For 16 crystals that contain antimony, the mean nearest-neighbour distance and density were calculated with PW91 using VASP, and the results are given below. The column of mean atomic mass is derived from the formula alone and involves no calculation.

```
crystal          structure  mean nearest-neighbour distance (Å)  mean atomic mass (u)  density (g/cm³)
LaSb5O12              R-3m                                 2.04                  52.2              5.9
Al2SbP                 R3m                                 2.47                  51.7              3.4
Ga4Sb2AsP               Cm                                 2.50                  78.5              5.0
Al2GaSb2As            Imm2                                 2.56                  73.7              4.4
AlGaIn2SbAs3          Pmm2                                 2.58                  84.1              5.0
Ga3InSb2As2           P3m1                                 2.60                  89.7              5.2
Cu3AuSb4              P2/m                                 2.69                 109.3              8.6
GaSb           zinc blende                                 2.69                  95.7              5.3
AlGa2Sb3             I-4m2                                 2.69                  88.6              4.9
GaAlSb2                R3m                                 2.69                  85.1              4.7
WBiSb               Pmn2_1                                 2.74                 171.5             11.1
ScPdSb        half-Heusler                                 2.76                  91.0              7.0
InSb           zinc blende                                 2.87                 118.3              5.4
InSb             rock salt                                 3.08                 118.3              6.8
LaAgBiSb            P4/nmm                                 3.09                 144.4              8.6
SnSb             rock salt                                 3.10                 120.2              6.7
```

WBiSb has the highest density, 11.1 g/cm³, while Al2SbP has the lowest, 3.4 g/cm³. Crystals with a higher density mostly have a higher mean atomic mass as well.

LaSb5O12 and AlGa2Sb3 go against this tendency. The density of LaSb5O12 is higher (5.9 g/cm³ against 4.9 g/cm³), yet its mean atomic mass is lower: 52.2 u against 88.6 u. Density is mean atomic mass divided by volume per atom. The atoms of AlGa2Sb3 are heavier on average than those of LaSb5O12, but their volume per atom is larger, 30.063 Å³ against 14.666 Å³. This makes AlGa2Sb3 the less dense of the two. Splitting the table gives a mean density of 4.5 g/cm³ for the 5 crystals that contain aluminium and 6.9 g/cm³ for all others.